Computed minimum direct gaps across crystals that contain hafnium

For this exercise we computed the minimum direct gaps of 15 crystals that contain hafnium with G0W0@PBE, using VASP 6.6.1, and collected the results in the following table. The crystal structures used here had been relaxed beforehand with PBEsol. The mean atomic mass in the table is not a result of the calculations, since it follows directly from the chemical formula.

| crystal | structure | minimum direct gap (eV) | mean atomic mass (u) |
|---|---|---|---|
| HfSi3O8 | P2/m | 3.9 | 32.6 |
| HfTi2SiO8 | Pmm2 | 4.2 | 35.9 |
| BaMgHfTiO6 | F-43m | 2.3 | 48.4 |
| CsCaHfNbO6 | F-43m | 3.8 | 54.0 |
| BaSrHfTiO6 | F-43m | 4.0 | 54.7 |
| Hf3TiO8 | P-4m2 | 4.0 | 59.3 |
| HfSnO4 | Pmmn | 3.2 | 60.2 |
| ZrHf3O8 | P-4m2 | 6.0 | 62.9 |
| ZrHf3O8 | P-42m | 6.2 | 62.9 |
| HfO2 | rutile | 5.5 | 70.2 |
| HfNF | half-Heusler | 5.4 | 70.5 |
| Ba2HfO4 | I4/mmm | 4.9 | 73.9 |
| HfTiPb2S6 | Amm2 | 1.9 | 83.3 |
| HfNiSi | half-Heusler | 1.8 | 88.4 |
| HfPdSi | half-Heusler | 2.0 | 104.3 |

The minimum direct gap and the mean atomic mass do not appear to be related in any clear way for these crystals. Averaged over the 11 crystals that contain oxygen, the minimum direct gap comes to 4.4 eV, compared with 2.8 eV for the rest of the table. As for the minimum direct gap, the two ends of the range are marked by ZrHf3O8 (P-42m) with 6.2 eV and by HfNiSi with 1.8 eV.